Calculated distance to the site's neighbours, substitution energy, change in volume per atom and maximum atomic spin moment for phosphorus-doped crystals that contain selenium

The table below gives the distance to the site's neighbours, substitution energy, change in volume per atom and maximum atomic spin moment for 9 phosphorus-doped crystals that contain selenium. All numbers come from PBEsol calculations run in the unnamed code.

| crystal | crystal structure | defect | mean distance to neighbours (Å) | substitution energy (eV) | change in volume (%) | max. spin moment of an atom (μB) |
|---|---|---|---|---|---|---|
| Ba3In2SeO5 | P4/mmm | P-doped, cell of 44 atoms | 3.823 | 2.979 | 0.14 | 0.69 |
| MgSe | wurtzite | P-doped, cell of 48 atoms | 2.541 | 3.024 | -0.20 | 0.40 |
| In2SeS2 | I4_1md | P-doped, cell of 40 atoms | 2.525 | 2.161 | 0.57 | 0.38 |
| Mg2CdSe3 | Cc | P-doped, cell of 36 atoms | 2.520 | 2.815 | -0.32 | 0.33 |
| Nb4VSe8 | P6_3/mmc | P-doped, cell of 26 atoms | 2.440 | 1.284 | -0.47 | 1.52 |
| MnCdSe2 | Cm | P-doped, cell of 32 atoms | 2.431 | 1.556 | -1.27 | 4.01 |
| BaAl2Se2S2 | Cccm | P-doped, cell of 28 atoms | 2.352 | 2.947 | 0.15 | 0.39 |
| ZnCr2Se2O2 | Cm | P-doped, cell of 28 atoms | 2.348 | 0.979 | -1.26 | 2.45 |
| Ag3SeNO3 | R3c | P-doped, cell of 32 atoms | 1.584 | -5.034 | -2.47 | 0.16 |

The maximum atomic spin moment ranges from 0.16 μB for P-doped Ag3SeNO3 to 4.01 μB for P-doped MnCdSe2. The change in volume per atom does not show a clear connection to the maximum atomic spin moment here. In change in volume per atom, P-doped MnCdSe2 and P-doped ZnCr2Se2O2 are very close, at -1.27 % and -1.26 %. In maximum atomic spin moment, they are far apart, at 4.01 μB and 2.45 μB. The defects are neutral. Their energies are for atoms exchanged with the pure elements.